Band gap and formation energy, calculated with r2SCAN in GPAW, for 7 crystals of space group I4mm that contain chlorine. Values are below. The mean atomic mass column comes from the formula, not from the calculations.

```
crystal,mean atomic mass (u),band gap (eV),formation energy (eV/atom)
Cs2SnI4BrCl,112,0.76,-1.38
Rb2SnI4BrCl,101,0.76,-1.33
K2SnI4BrCl,91,0.79,-1.28
Cs2SnPbBrCl5,85,1.51,-1.67
Cs2InAgClF5,62,2.52,-2.44
K2WBrCl5,58,0.00,-1.50
Li6VBr7Cl,46,2.43,-1.78
```

Formation energy and mean atomic mass tend to rise together here. There are exceptions. Compare K2SnI4BrCl and Cs2SnI4BrCl. K2SnI4BrCl has the higher formation energy, −1.28 eV/atom against −1.38 eV/atom. But its mean atomic mass is lower, 91 u against 112 u.